Calculated volume per atom, formation energy and density of states near the Fermi level for crystals that contain tantalum

All values in the following table come from HSE06 calculations in the unnamed plane-wave code and give the volume per atom, formation energy and density of states near the Fermi level of 11 crystals that contain tantalum.

| crystal | structure | volume per atom (Å³) | formation energy (eV/atom) | DOS within 0.2 eV of the Fermi level (states/eV per atom) |
|---|---|---|---|---|
| HfTaGe | I4/mmm | 18.270 | -0.67 | 0.32 |
| TaNb6 | I4/mmm | 17.834 | 0.00 | 1.14 |
| Ti6Ta | I4/mmm | 17.457 | 0.17 | 1.18 |
| TiTaSi | P4/nmm | 16.412 | -0.57 | 0.46 |
| Ti2TaGe6 | C222 | 15.690 | -0.39 | 0.26 |
| TaMo7 | P4/mmm | 15.680 | -0.07 | 0.45 |
| Ta2Co | I4/mcm | 15.231 | -0.06 | 0.65 |
| Ta2GaC | R3m | 14.129 | -0.65 | 0.29 |
| Ta2Nb4C3 | P-3m1 | 13.847 | -0.71 | 0.21 |
| Ti2Ta2CN | P3m1 | 13.038 | -1.00 | 0.48 |
| Hf3TaN4 | P4/mmm | 11.285 | -1.55 | 0.26 |

Crystals with a higher density of states near the Fermi level mostly have a higher formation energy as well, although the trend is not strict. One exception to this is Ti2Ta2CN, which has a higher density of states near the Fermi level than Ti2TaGe6 (0.48 states/eV per atom against 0.26 states/eV per atom), yet its formation energy of -1.00 eV/atom is lower than the -0.39 eV/atom of Ti2TaGe6. The density of states near the Fermi level ranges from 0.21 states/eV per atom for Ta2Nb4C3 up to 1.18 states/eV per atom for Ti6Ta.